Computed formation energy and effective hole mass of crystals of three elements

Calculations with PBEsol in VASP 6.6.1 supplied the formation energy and effective hole mass shown here for 13 crystals of three elements.

```
crystal,structure,formation energy (eV/atom),hole mass (mₑ)
Al2Ga3Sb5,Imm2,-0.11,0.081
Cd6TeSe5,R3,-0.52,0.163
GaAlAs2,P3m1,-0.36,0.165
ZnCd7S8,P3m1,-0.63,0.350
Zn6SeS5,P3m1,-0.78,0.404
Au3SbS3,R3c,-0.12,0.424
YAgSe2,P2_12_12_1,-1.21,0.486
RbInS2,I-42d,-0.92,0.760
Mg3CdS4,Amm2,-1.19,0.777
Si3GeO8,Cmmm,-2.55,1.242
Ni3WO6,R3,-1.28,1.977
AgNbO3,R-3,-1.94,2.062
SrBi2O6,P-31m,-1.46,3.666
```

Values of effective hole mass range from 0.081 mₑ for Al2Ga3Sb5 up to 3.666 mₑ for SrBi2O6. Crystals with a higher formation energy mostly have a smaller effective hole mass, though there are exceptions. Au3SbS3 and Cd6TeSe5 run against this tendency: Au3SbS3 has the higher formation energy of the two (-0.12 eV/atom against -0.52 eV/atom), yet its effective hole mass is larger (0.424 mₑ against 0.163 mₑ). Crystals that contain oxygen, 4 in all, reach a mean effective hole mass of 2.237 mₑ. The remaining ones come to 0.401 mₑ.